**Computed electron affinity and minimum direct gap of films with (11-20) faces**

This table collects calculated electron affinity and minimum direct gap for 13 films with (11-20) faces. The method throughout is LAK, and the program is VASP 6.6.1. All structures were first relaxed with PBEsol. Only then were the listed properties calculated, with a different method.

| crystal | crystal structure | film | electron affinity (eV) | minimum direct gap (eV) |
|---|---|---|---|---|
| Y2ScAlO6(11-20) | P-6m2 | 5.3 Å | 1.8 | 3.390 |
| CsInO2(11-20) | P6_3/mmc | 3.4 Å | 1.9 | 2.706 |
| Si3Sn(11-20) | P3m1 | 8.0 Å, H-capped | 2.9 | 2.391 |
| NaBeAs(11-20) | P6_3/mmc | 5.7 Å | 3.1 | 1.837 |
| BaAgBi(11-20) | P6_3/mmc | 9.8 Å | 3.1 | 0.408 |
| AlSb(11-20) | – | 11 Å, Sb at the surface | 3.7 | 1.736 |
| Cd5Te2SeS2(11-20) | R3m | 8.7 Å | 3.9 | 1.936 |
| AlGaPN(11-20) | P3m1 | 7.0 Å | 3.9 | 1.723 |
| Cd2SeS(11-20) | P3m1 | 8.4 Å | 4.0 | 2.383 |
| InAlN2(11-20) | R3m | 5.0 Å | 4.2 | 1.004 |
| Mg2ZnCdS4(11-20) | R-3m | 5.5 Å | 4.4 | 0.535 |
| Hg2SeS(11-20) | P3m1 | 8.5 Å | 4.6 | 1.237 |
| Ga4InP5(11-20) | R3m | 5.9 Å | 4.8 | 1.077 |

Broadly, the electron affinity moves against the minimum direct gap: a larger minimum direct gap mostly goes with a smaller electron affinity. One exception is Cd2SeS(11-20). Its minimum direct gap is larger than that of BaAgBi(11-20) (2.383 eV against 0.408 eV), yet its electron affinity is larger (4.0 eV against 3.1 eV). Among these crystals the electron affinity is largest for Ga4InP5(11-20) and smallest for Y2ScAlO6(11-20), with values of 4.8 eV and 1.8 eV.